# Calculated volumes per atom for crystals of two elements

For 13 crystals of two elements, the volumes per atom were calculated with PBE using VASP. The values are given below. The mean atomic mass in the table is not a result of the calculations but follows directly from the formula.

```
crystal  structure  mean atomic mass (u)  volume per atom (Å³)
CdW2        I4/mmm                   160                  17.8
Be2Se       P4/nmm                    32                  13.9
SbI2        rutile                   125                  42.9
Sc2Ta       I4/mcm                    90                  22.8
Bi2Se3      P4/mmm                   131                  37.2
Si3Sn        Pm-3n                    51                  18.8
La3Ir5       Im-3m                   172                  20.6
InSe           R3m                    97                  33.2
EuH4        I4/mmm                    31                   8.1
Na2Rh    CdI2 type                    50                  20.0
Ba2W3        Pm-3m                   165                  28.9
Ru4B        P6/mmm                    83                  17.6
Li2Rh           P1                    39                  14.7
```

Where a crystal has a higher mean atomic mass than another, its volume per atom is in most cases larger as well. An exception is found for CdW2 and Sc2Ta: CdW2 has the higher mean atomic mass of the two (160 u against 90 u), yet its volume per atom is smaller (17.8 Å³ against 22.8 Å³). The same is seen when La3Ir5 is compared with SbI2. Although the mean atomic mass of La3Ir5 is higher (172 u vs. 125 u), the volume per atom of La3Ir5 is smaller, at 20.6 Å³ compared with 42.9 Å³ for SbI2.